VASP 6.6.1 calculations with PBE give the Debye temperature, lattice parameter a and effective hole mass of the 12 crystals of space group P-43m that contain arsenic listed here.

```
crystal      elastic Debye temperature (K)  a (Å)  hole mass (mₑ)
Si3As4                                 360   5.37            0.33
Ga3BAs4                                370   5.52            0.11
Al4AsP3                                490   5.56            0.31
Ga4AsP3                                397   5.56            0.16
Al4As3P                                413   5.67            0.25
Ga4As3P                                347   5.69            0.08
Ga3AlAs4                               338   5.74            0.09
Li4Zn4AsP3                             456   5.80            0.19
Li4Zn4As3P                             398   5.92            0.14
Li4Zn3CdAs4                            346   6.07            0.08
Al4Sb3As                               301   6.11            0.17
Y2Mg3As4                               230   6.42            0.49
```

The mean effective hole mass is 0.11 mₑ for the 4 crystals that contain gallium and 0.24 mₑ for all others. Across the table, the effective hole mass gives little indication of the Debye temperature.